Table of formation energy, mean nearest-neighbour distance and density of states near the Fermi level for crystals of space group P3m1

This file holds formation energy, mean nearest-neighbour distance and density of states near the Fermi level for 10 crystals of space group P3m1. The values come from PBEsol calculations run in VASP. The column for mean atomic mass is taken from the formula. No calculation was needed for it.

| crystal | formation energy (eV/atom) | mean nearest-neighbour distance (Å) | mean atomic mass (u) | DOS within 0.2 eV of the Fermi level (states/eV per atom) |
|---|---|---|---|---|
| Hf3Ta2 | 0.2050 | 3.023 | 179.5 | 1.352 |
| Re7Mo3 | 0.1411 | 2.716 | 159.1 | 0.983 |
| CuAgAu3Sn3 | −0.0854 | 2.699 | 139.8 | 0.386 |
| RuRe | −0.0591 | 2.662 | 143.6 | 0.752 |
| Al3CoPt4 | −0.5369 | 2.533 | 115.0 | 0.653 |
| Co2NiSiGe2 | −0.2178 | 2.429 | 58.3 | 0.554 |
| In3As2N | 0.0621 | 2.398 | 84.7 | 0.132 |
| Al3BSbP3 | −0.0819 | 2.312 | 38.3 | 0.162 |
| ZnHgSO | −0.4811 | 2.188 | 78.5 | 0.187 |
| Ta2W3C2N3 | −0.7046 | 2.187 | 97.9 | 0.176 |

Hf3Ta2 has the highest density of states near the Fermi level in the table, 1.352 states/eV per atom. In3As2N has the lowest density of states near the Fermi level, 0.132 states/eV per atom. The table shows a trend. Where the mean nearest-neighbour distance is larger, the density of states near the Fermi level is mostly higher. CuAgAu3Sn3 is an exception. Its mean nearest-neighbour distance is larger than that of Al3CoPt4 (2.699 Å against 2.533 Å). Yet its density of states near the Fermi level is lower: 0.386 states/eV per atom against 0.653 states/eV per atom. Likewise, In3As2N has a larger mean nearest-neighbour distance than ZnHgSO, 2.398 Å against 2.188 Å, but a lower density of states near the Fermi level, 0.132 states/eV per atom against 0.187 states/eV per atom. Re7Mo3 and CuAgAu3Sn3 are close in mean nearest-neighbour distance, with 2.716 Å and 2.699 Å. Still, their values of density of states near the Fermi level are far apart, 0.983 states/eV per atom and 0.386 states/eV per atom.